For 13 crystals of three elements I computed the net spin moment per atom, formation energy and volume per atom using PBE+U as implemented in VASP 6.6.1. The values are collected below.

```json
[
  {"crystal": "Sc2Cr4O9", "structure": "Pbam", "net moment per atom (μB)": 0.00, "formation energy (eV/atom)": -2.66, "volume per atom (Å³)": 11.8},
  {"crystal": "CsCr3F10", "structure": "Fm-3m", "net moment per atom (μB)": 0.64, "formation energy (eV/atom)": -2.61, "volume per atom (Å³)": 11.9},
  {"crystal": "FeSiO3", "structure": "C2/c", "net moment per atom (μB)": 0.80, "formation energy (eV/atom)": -2.58, "volume per atom (Å³)": 11.7},
  {"crystal": "MnP2O7", "structure": "P2_1", "net moment per atom (μB)": 0.30, "formation energy (eV/atom)": -2.39, "volume per atom (Å³)": 12.5},
  {"crystal": "Rb2Cr4O7", "structure": "Cm", "net moment per atom (μB)": 0.92, "formation energy (eV/atom)": -2.04, "volume per atom (Å³)": 13.3},
  {"crystal": "CoCuF3", "structure": "R-3c", "net moment per atom (μB)": 0.60, "formation energy (eV/atom)": -1.81, "volume per atom (Å³)": 12.1},
  {"crystal": "Cr2S2O9", "structure": "Fdd2", "net moment per atom (μB)": 0.15, "formation energy (eV/atom)": -1.55, "volume per atom (Å³)": 13.7},
  {"crystal": "Ni4PbO8", "structure": "R-3m", "net moment per atom (μB)": 0.15, "formation energy (eV/atom)": -0.95, "volume per atom (Å³)": 12.9},
  {"crystal": "GdPtGe3", "structure": "Cmmm", "net moment per atom (μB)": 0.00, "formation energy (eV/atom)": -0.61, "volume per atom (Å³)": 20.5},
  {"crystal": "GdIn3Au3", "structure": "Pmmn", "net moment per atom (μB)": 0.00, "formation energy (eV/atom)": -0.43, "volume per atom (Å³)": 23.3},
  {"crystal": "EuAl9Co2", "structure": "P6/mmm", "net moment per atom (μB)": 0.59, "formation energy (eV/atom)": -0.41, "volume per atom (Å³)": 17.5},
  {"crystal": "Gd8Al3Co", "structure": "P6_3mc", "net moment per atom (μB)": 4.84, "formation energy (eV/atom)": -0.21, "volume per atom (Å³)": 26.8},
  {"crystal": "Eu2Ni15Mo2", "structure": "R-3m", "net moment per atom (μB)": 0.53, "formation energy (eV/atom)": -0.06, "volume per atom (Å³)": 13.4}
]
```

- Of all entries, Eu2Ni15Mo2 comes out with the highest formation energy (-0.06 eV/atom), while Sc2Cr4O9 has the lowest (-2.66 eV/atom).
- On the whole, the volume per atom is larger where the formation energy is higher.
- Eu2Ni15Mo2 does not fit this: its formation energy is higher than that of GdPtGe3 (-0.06 eV/atom against -0.61 eV/atom), yet its volume per atom is smaller (13.4 Å³ against 20.5 Å³).